Calculated mean nearest-neighbour distance and band gap for crystals that contain lithium

For 10 crystals that contain lithium, the table gives the mean nearest-neighbour distance and band gap as calculated with PBEsol+U in VASP 6.6.1.

| crystal | structure | mean nearest-neighbour distance (Å) | band gap (eV) |
|---|---|---|---|
| LiAg | CsCl type | 2.68 | 0.0 |
| LiCuO2 | C2/m | 1.88 | 0.8 |
| LiCoO2 | R-3m | 1.95 | 2.4 |
| LiCrAsBr | P3m1 | 2.62 | 0.0 |
| Li2ZnSiSe2S2 | C2 | 2.26 | 2.2 |
| LiGd | CsCl type | 3.20 | 0.0 |
| LiCl | wurtzite | 2.36 | 5.8 |
| LiCrAsCl | P3m1 | 2.58 | 0.0 |
| LiZnAs | half-Heusler | 2.54 | 0.9 |
| LiCrAsI | P3m1 | 2.69 | 0.0 |

On the whole, the crystals with the larger band gap have the smaller mean nearest-neighbour distance. Compare LiCl and LiCuO2. The band gap of LiCl is larger, 5.8 eV against 0.8 eV, but its mean nearest-neighbour distance is larger: 2.36 Å against 1.88 Å. On average, the band gap is 0.0 eV for the 3 crystals that contain chromium and 1.7 eV for the others.